We calculated the change in volume per atom and distance to the site's neighbours of 8 chlorine-doped crystals with r2SCAN+D4, running the calculations in the unnamed plane-wave code. The table gathers the results.

| crystal | crystal structure | defect | change in volume (%) | mean distance to neighbours (Å) |
|---|---|---|---|---|
| GaN | zinc blende | Cl-doped, cell of 32 atoms | 5.6 | 2.456 |
| Mg2BiAsO6 | Cmcm | Cl-doped, cell of 40 atoms | 3.5 | 2.596 |
| P2S7 | P-1 | Cl-doped, cell of 36 atoms | 2.4 | 2.600 |
| BN | wurtzite | Cl-doped, cell of 72 atoms | 2.4 | 1.846 |
| Zn5CdTe3Se3 | P3m1 | Cl-doped, cell of 36 atoms | 1.5 | 2.659 |
| Sb2TeSe | P3m1 | Cl-doped, cell of 48 atoms | 1.2 | 2.948 |
| Li2Se | antifluorite | Cl-doped, cell of 48 atoms | 0.0 | 2.721 |
| MgSe | zinc blende | Cl-doped, cell of 54 atoms | -0.1 | 2.675 |

Start by finding the ends of the range. Cl-doped Sb2TeSe has the largest distance to the site's neighbours in the table, 2.948 Å, and Cl-doped BN has the smallest distance to the site's neighbours, 1.846 Å. As a rough rule, crystals with a larger distance to the site's neighbours tend to have a smaller change in volume per atom. Cl-doped Sb2TeSe and Cl-doped MgSe run against this tendency. Cl-doped Sb2TeSe has the larger distance to the site's neighbours of the two (2.948 Å and 2.675 Å), while its change in volume per atom is larger (1.2 % and -0.1 %).